The table contains 17 films with (101) faces. For each crystal it shows the surface energy and mean nearest-neighbour distance, calculated with MACE-MPA-0 in MACE 0.3.16.

| crystal | crystal structure | film | surface energy (J/m²) | mean nearest-neighbour distance (Å) |
|---|---|---|---|---|
| TlNi2Se2(101) | I4/mmm | 7.3 Å | 0.20 | 2.3971 |
| WSi2(101) | I4/mmm | 12.0 Å | 2.24 | 2.5570 |
| LaMn2Ge2(101) | I4/mmm | 3.8 Å | 1.36 | 2.5566 |
| LaRu2P2(101) | I4/mmm | 3.8 Å | 1.37 | 2.4423 |
| Mn2B(101) | I4/mcm | 6.3 Å | 2.87 | 2.0596 |
| NiRuSi4(101) | P4/mmm | 12.7 Å | 1.05 | 2.3333 |
| Gd2SeO2(101) | I4/mmm | 3.6 Å | 0.76 | 2.3195 |
| CuRh2(101) | I4/mcm | 5.5 Å | 1.50 | 2.5142 |
| Ti2Pd(101) | I4/mmm | 14.7 Å | 1.97 | 2.7081 |
| Zr2Ni(101) | I4/mcm | 8.0 Å | 1.72 | 2.6334 |
| Hf2Ge(101) | I4/mcm | 6.2 Å | 1.79 | 2.7349 |
| ZrGeSb(101) | P4/nmm | 10.4 Å | 1.05 | 2.8109 |
| Na2Zn(101) | I4/mcm | 4.5 Å | 0.26 | 2.9528 |
| Ti4NbRu5(101) | P4/m | 8.4 Å | 2.56 | 2.5539 |
| Nb2WMo2(101) | I4/mmm | 9.4 Å | 2.94 | 2.6770 |
| Al5CoRu4(101) | P4/mmm | 11.6 Å | 2.63 | 2.5090 |
| CuO(101) | P4_2/mmc | 5.1 Å | 0.41 | 1.8593 |

Nb2WMo2(101) has the highest surface energy, 2.94 J/m². TlNi2Se2(101) has the lowest, 0.20 J/m². Knowing the mean nearest-neighbour distance of a crystal in this table does not tell us much about its surface energy.